### Crystals of space group R-3m: maximum zone-centre phonon frequency without LO shift and elastic constant C13

Listed are 10 crystals of space group R-3m and their maximum zone-centre phonon frequency without LO shift and elastic constant C13. The calculations used PET-MAD-S 1.6 and were carried out in UPET 0.3.1. The mean atomic mass is not a calculated result. It follows from the chemical formula.

| crystal | max. phonon at Γ, no LO shift (cm⁻¹) | mean atomic mass (u) | C13 (GPa) |
|---|---|---|---|
| Ta4MoC5 | 619 | 88.0 | 202.03 |
| Zr2V2C3N | 707 | 41.8 | 138.53 |
| MgAl7 | 344 | 26.6 | 48.95 |
| Zr3Ge3N8 | 868 | 43.1 | 135.39 |
| HfZn2AuPd4 | 162 | 116.5 | 95.62 |
| MgGa2As2 | 279 | 62.7 | 37.48 |
| YGa4N5 | 687 | 43.8 | 100.76 |
| CdSn2As2 | 179 | 99.9 | 33.58 |
| Hf5C2N3 | 605 | 95.8 | 134.31 |
| Zr4HfN5 | 492 | 61.3 | 144.72 |

Crystals with a higher maximum zone-centre phonon frequency without LO shift tend to have a higher elastic constant C13 as well. Zr3Ge3N8 and Ta4MoC5 go against this. Although Zr3Ge3N8 has the higher maximum zone-centre phonon frequency without LO shift of the two (868 cm⁻¹ and 619 cm⁻¹), its elastic constant C13 of 135.39 GPa is lower than the 202.03 GPa of Ta4MoC5. YGa4N5 and Zr4HfN5 form a further exception. For YGa4N5 the maximum zone-centre phonon frequency without LO shift is 687 cm⁻¹ and for Zr4HfN5 it is 492 cm⁻¹, so YGa4N5 has the higher maximum zone-centre phonon frequency without LO shift. Even so, the elastic constant C13 of YGa4N5, 100.76 GPa, is lower than that of Zr4HfN5, 144.72 GPa. Among these crystals, Ta4MoC5 has the highest elastic constant C13 (202.03 GPa) and CdSn2As2 the lowest elastic constant C13 (33.58 GPa).